# Volume per atom and density for a set of crystals that contain cobalt

The values in the table come from r2SCAN calculations in VASP and give the volume per atom and density of 19 crystals that contain cobalt.

```json
[
  {"crystal": "CoPd3Si2Ge2", "structure": "Pm", "volume per atom (Å³)": 14.58, "density (g/cm³)": 8.252},
  {"crystal": "Co2Pd3Si10", "structure": "I4/mmm", "volume per atom (Å³)": 14.37, "density (g/cm³)": 5.533},
  {"crystal": "Nb7Co6", "structure": "R-3m", "volume per atom (Å³)": 14.27, "density (g/cm³)": 8.988},
  {"crystal": "Co2PdRu2Si10", "structure": "R3m", "volume per atom (Å³)": 14.04, "density (g/cm³)": 5.575},
  {"crystal": "CoNi2Pd3Si3", "structure": "P3m1", "volume per atom (Å³)": 14.04, "density (g/cm³)": 7.618},
  {"crystal": "FeCoPt2", "structure": "Heusler", "volume per atom (Å³)": 13.98, "density (g/cm³)": 14.994},
  {"crystal": "TiInFeCo", "structure": "F-43m", "volume per atom (Å³)": 13.58, "density (g/cm³)": 8.484},
  {"crystal": "TiTaAl3Co3", "structure": "Pmm2", "volume per atom (Å³)": 13.39, "density (g/cm³)": 7.543},
  {"crystal": "CoPd", "structure": "Pmma", "volume per atom (Å³)": 13.17, "density (g/cm³)": 10.421},
  {"crystal": "BaCaCoWO6", "structure": "F-43m", "volume per atom (Å³)": 12.55, "density (g/cm³)": 6.828},
  {"crystal": "Ga4Co3Ir", "structure": "Im-3m", "volume per atom (Å³)": 12.35, "density (g/cm³)": 10.886},
  {"crystal": "Fe12CoNiPt2", "structure": "I4/mmm", "volume per atom (Å³)": 12.28, "density (g/cm³)": 9.955},
  {"crystal": "La2TiCoO6", "structure": "Fm-3m", "volume per atom (Å³)": 11.97, "density (g/cm³)": 6.668},
  {"crystal": "CoNiSi2", "structure": "P2_1/m", "volume per atom (Å³)": 11.69, "density (g/cm³)": 6.173},
  {"crystal": "TaNbCo6", "structure": "Fm-3m", "volume per atom (Å³)": 11.68, "density (g/cm³)": 11.151},
  {"crystal": "MnAlCo2", "structure": "P4/mmm", "volume per atom (Å³)": 11.38, "density (g/cm³)": 7.290},
  {"crystal": "AlCo", "structure": "CsCl type", "volume per atom (Å³)": 11.23, "density (g/cm³)": 6.351},
  {"crystal": "CoP", "structure": "Pnma", "volume per atom (Å³)": 11.23, "density (g/cm³)": 6.646},
  {"crystal": "LiCoO2", "structure": "R-3m", "volume per atom (Å³)": 7.94, "density (g/cm³)": 5.116}
]
```

Comparing the volume per atom with the density, we see no consistent pattern in this table. The relation used here is simple: density is mean atomic mass over volume per atom, and the factor 1.6605 converts u per Å³ into g/cm³. The volume per atom ranges from 7.94 Å³ for LiCoO2 to 14.58 Å³ for CoPd3Si2Ge2. With 11.69 Å³ and 11.68 Å³, the volume per atom of CoNiSi2 and TaNbCo6 is almost equal, while the density is 6.173 g/cm³ for CoNiSi2 and 11.151 g/cm³ for TaNbCo6.